The band gap and volume per atom in the following table are calculated values. They were obtained with PBE+D3(BJ) in CP2K for 11 crystals that contain selenium. The column with the mean atomic mass was not calculated in the simulations but taken from the formula of each crystal.

| crystal | structure | band gap (eV) | volume per atom (Å³) | mean atomic mass (u) |
|---|---|---|---|---|
| Cu2ZnSnSe4 | I-4 | 0.00 | 23.261 | 78.38 |
| K8Te3Se | Pm-3m | 2.14 | 42.155 | 64.55 |
| Sb2Se3 | R-3m | 0.00 | 26.457 | 96.09 |
| Sr2SeCl2 | Ibam | 2.65 | 34.422 | 65.02 |
| Cu2SeS | P3m1 | 0.00 | 17.843 | 59.53 |
| Cu6TeSe3S2 | P3m1 | 0.00 | 19.235 | 67.49 |
| Bi5SbSe6 | P3m1 | 0.00 | 29.034 | 136.71 |
| Al4Te2SeS | P3m1 | 0.90 | 26.529 | 59.27 |
| CdAg2GeSe4 | Aem2 | 0.00 | 26.369 | 89.58 |
| CdHgTeSe | P3m1 | 0.00 | 32.415 | 129.89 |
| BiSb3Te2Se4 | Pm | 0.20 | 28.745 | 114.53 |

If you compare the volume per atom and the band gap column, you will see that a larger volume per atom mostly goes with a larger band gap. One exception is CdHgTeSe, whose volume per atom of 32.415 Å³ is larger than the 26.529 Å³ of Al4Te2SeS, whilst its band gap, 0.00 eV, is smaller than 0.90 eV. Of all crystals in the table, K8Te3Se has the largest volume per atom (42.155 Å³), and Cu2SeS has the smallest volume per atom (17.843 Å³). Among the crystals in the table, 3 contain copper. Their mean volume per atom is 20.113 Å³, compared with 30.766 Å³ for all others.